# Results for elemental crystals: product of resistivity and mean free path and mean nearest-neighbour distance

This table holds calculated product of resistivity and mean free path and mean nearest-neighbour distance for 13 elemental crystals. The calculations used optB88-vdW and were run in VASP.

\begin{tabular}{lrr}
\hline
crystal & resistivity × mean free path (×10⁻¹⁶ Ω m²) & mean nearest-neighbour distance (Å) \\
\hline
Be (hcp) & 19.74 & 2.2132 \\
Ru (hcp) & 4.61 & 2.6627 \\
Ti (P6/mmm) & 13.65 & 2.6881 \\
Os (hcp) & 5.48 & 2.7011 \\
Rh (fcc) & 3.25 & 2.7083 \\
Tc (hcp) & 4.87 & 2.7108 \\
Re (hcp) & 5.86 & 2.7578 \\
Ti (hcp) & 11.55 & 2.8572 \\
Ta (bcc) & 4.19 & 2.8692 \\
Li (bcc) & 9.39 & 2.9651 \\
Hf (fcc) & 5.95 & 3.1502 \\
Zr (fcc) & 5.77 & 3.1883 \\
Ca (fcc) & 12.14 & 3.8489 \\
\hline
\end{tabular}

Of all crystals listed, Be has the largest product of resistivity and mean free path (19.74 ×10⁻¹⁶ Ω m²) and Rh the smallest (3.25 ×10⁻¹⁶ Ω m²). For these crystals, the mean nearest-neighbour distance and the product of resistivity and mean free path appear unrelated. With 2.6627 Å and 2.6881 Å, the mean nearest-neighbour distances of Ru and Ti (P6/mmm) nearly match. Their products of resistivity and mean free path, 4.61 ×10⁻¹⁶ Ω m² and 13.65 ×10⁻¹⁶ Ω m², do not.